Calculated formation energy and band gap are given below for 8 crystals that contain lanthanum. All values were obtained with PBEsol using GPAW 26.7.0. As is usual for PBEsol, the calculated band gaps are likely to be smaller than those measured.

| crystal | structure | formation energy (eV/atom) | band gap (eV) |
|---|---|---|---|
| LaScFeBiO6 | R3 | -2.3889 | 0.81 |
| LaNbO4 | P2_1 | -3.1405 | 3.29 |
| NaLaMg4P4 | P2/m | -0.8549 | 0.92 |
| LaSc2BiO6 | Pmm2 | -2.9412 | 3.04 |
| LaYScTl9 | P3m1 | -0.3044 | 0.00 |
| La2NiRuO6 | P4/mmm | -2.1686 | 0.00 |
| LaLuO3 | P-3m1 | -3.4424 | 3.95 |
| LaPt2Sn | P4/mmm | -0.7114 | 0.00 |

Crystals that contain oxygen, of which there are 5, have a mean band gap of 2.22 eV. The rest average 0.31 eV. Where the band gap is larger, the formation energy is usually lower, although the relation is not strict. NaLaMg4P4 and LaScFeBiO6 run against this trend. The band gap of NaLaMg4P4 is larger (0.92 eV versus 0.81 eV), while its formation energy is higher (-0.8549 eV/atom versus -2.3889 eV/atom).